# Elastic constant C33, elastic constant C12 and Young's modulus of crystals of space group I-4m2

For this exercise we computed the elastic constant C33, elastic constant C12 and Young's modulus of 8 crystals of space group I-4m2 with PET-MAD-S 1.6, using UPET, and collected the results in the following table.

```
crystal	C33 (GPa)	C12 (GPa)	Young's modulus (GPa)
NbWO4	320	102.1	222.8
V3W2C5	302	178.8	156.1
AlGa4P5	123	25.9	121.1
Al2GaP3	123	27.4	119.7
AlGa4As5	101	21.4	99.9
Zn5TeSe2S2	85	28.6	79.2
AlIn2SbAs2	81	28.3	71.1
AlGa4Sb5	74	18.9	69.6
```

Crystals with a higher elastic constant C33 tend to have a higher Young's modulus as well. A mean Young's modulus of 96.3 GPa is found for the 5 crystals that contain aluminium, against 152.7 GPa for all the others.